## Mean nearest-neighbour distance and surface energy calculated for films with (100) faces that contain oxygen

Using LAMMPS 22 Jul 2025 with rigid-ion Morse, we computed the mean nearest-neighbour distance and surface energy of 9 films with (100) faces that contain oxygen, and the table reports the results.

\begin{tabular}{lrrrr}
\hline
crystal & crystal structure & film & mean nearest-neighbour distance (Å) & surface energy (J/m²) \\
\hline
Sr2ZrTiO6(100) & I4/m & 11.2 Å & 2.067 & 1.73 \\
ZrO2(100) & I4\_1/amd & 10.1 Å & 2.061 & 2.06 \\
SnO2(100) & rutile & 14.5 Å & 2.014 & 2.20 \\
MgZnO2(100) & Ama2 & 4.9 Å & 1.934 & 1.34 \\
ZrTiO4(100) & I-4m2 & 7.7 Å & 1.926 & 1.76 \\
MgO(100) & P4\_2/mnm & 8.3 Å & 1.923 & 0.93 \\
TiGeO4(100) & Cmmm & 9.6 Å & 1.851 & 1.91 \\
TiSiO4(100) & Cmmm & 9.4 Å & 1.786 & 2.02 \\
SnSiO4(100) & P-42\_1m & 6.8 Å & 1.699 & 1.56 \\
\hline
\end{tabular}

Within this table, the surface energy and the mean nearest-neighbour distance show no clear relation. Among these crystals, SnO2(100) has the highest surface energy, 2.20 J/m², and MgO(100) the lowest, 0.93 J/m².